**Table of band gaps for crystals with the zinc-blende structure**

This entry collects band gaps for 7 crystals with the zinc-blende structure. The values come from PW91 calculations carried out in FLEUR. The geometries come from an earlier relaxation with PBE. Unlike the other columns, the mean atomic mass is fixed by the formula and was not calculated.

```
crystal  mean atomic mass (u)  band gap (eV)
InN                      64.4           0.00
InAs                     94.9           0.00
InSb                    118.3           0.00
InP                      72.9           0.39
CdS                      72.2           1.00
BAs                      42.9           1.23
ZnS                      48.7           1.98
```

There is a broad tendency for the band gap to fall as the mean atomic mass rises, with some exceptions. The tendency does not hold for InP and InN. Although InP has a higher mean atomic mass (72.9 u, against 64.4 u for InN), its band gap of 0.39 eV is larger than the 0.00 eV of InN. The 4 crystals that contain indium have a mean band gap of 0.10 eV. For the remainder the mean is 1.40 eV.

Band gaps calculated with PW91 are usually smaller than measured ones.